## Density and maximum atomic spin moment of crystals that contain nitrogen

The table below gives density and maximum atomic spin moment for 6 crystals that contain nitrogen, calculated with PBEsol using VASP.

```
crystal  structure  density (g/cm³)  max. spin moment of an atom (μB)
Cu2NCl       P-6m2              4.7                              0.48
CrFeN2       P-4m2              5.9                              0.84
TiCo3N       Pm-3m              7.7                              0.83
Ti3TaN4       Pmm2              8.0                              0.43
Ni2Cu2N     P4/mmm              8.3                              0.23
Mn3SnN       Pm-3m              8.9                              0.88
```

The density ranges from 4.7 g/cm³ for Cu2NCl to 8.9 g/cm³ for Mn3SnN. We see no clear connection between the maximum atomic spin moment and the density of these crystals. CrFeN2 (0.84 μB) and TiCo3N (0.83 μB) are close in maximum atomic spin moment, but their densities differ clearly, at 5.9 g/cm³ and 7.7 g/cm³.